The table below lists the volumes per atom of 6 crystals with the half-Heusler structure, calculated with RPBE in VASP. The mean atomic mass column is taken from the formula rather than from the calculations.

```
crystal  mean atomic mass (u)  volume per atom (Å³)
PtWSi                     136                17.642
PdWSi                     106                17.355
RuWSi                     104                16.667
WMoSi                     103                18.099
GaAuSi                     98                19.409
GaAgSi                     69                19.645
```

Sorting the table by volume per atom shows the mean atomic mass generally decreasing, with some exceptions. For PtWSi and RuWSi the pattern is reversed: PtWSi has the larger volume per atom (17.642 Å³ vs 16.667 Å³) but the higher mean atomic mass (136 u vs 104 u).